The table lists the volume per atom and density of 13 crystals of space group P-62m. All values were calculated with PBEsol in VASP.

| crystal | volume per atom (Å³) | density (g/cm³) |
|---|---|---|
| Na2LiH6 | 9.709 | 1.121 |
| KS | 29.595 | 1.996 |
| Y3VO6 | 16.616 | 4.134 |
| Ti6Si2B | 14.280 | 4.576 |
| TiO | 10.096 | 5.252 |
| YAgSi | 19.282 | 6.455 |
| AlFe6Ge2 | 11.830 | 7.912 |
| Hf3As2S3 | 19.734 | 8.220 |
| RuN | 10.462 | 9.132 |
| RuMoP | 13.434 | 9.394 |
| GaAg2 | 16.252 | 9.722 |
| Ti3Ir3Si2Ge | 14.595 | 10.733 |
| Ta4Nb2C3N3 | 10.959 | 12.472 |

The volume per atom is largest for KS and smallest for Na2LiH6. The two values are 29.595 Å³ and 9.709 Å³. In this set, the volume per atom does not follow the density. The mean atomic mass in u, divided by the volume per atom in Å³, gives density. The factor 1.6605 turns this into g/cm³.